**Films with (100) faces: calculated surface energy and mean nearest-neighbour distance**

We calculate the surface energy and mean nearest-neighbour distance of 8 films with (100) faces with MACE-MPA-0, using MACE 0.3.16, and collect the results in the table below.

| crystal | crystal structure | film | surface energy (J/m²) | mean nearest-neighbour distance (Å) |
|---|---|---|---|---|
| AlCoCu(100) | I4mm | 7.2 Å | 1.954 | 2.4246 |
| Al2CoCuRu2(100) | Cmmm | 6.2 Å | 2.202 | 2.5006 |
| Fe3Co2Ni(100) | Cmmm | 3.9 Å | 2.068 | 2.3752 |
| Cd3TeSeS(100) | Imm2 | 6.5 Å | 0.256 | 2.6250 |
| CuAg2Sn(100) | Pmn2_1 | 9.2 Å | 0.621 | 2.8153 |
| HfSiO(100) | P4/nmm | 8.2 Å | 1.199 | 2.2144 |
| CoNi3Si4(100) | P2_1/m | 7.7 Å | 1.823 | 2.3003 |
| ZrGeO4(100) | Cmmm | 13.2 Å | 0.661 | 1.9297 |

The mean nearest-neighbour distance and the surface energy show no clear relation in this table.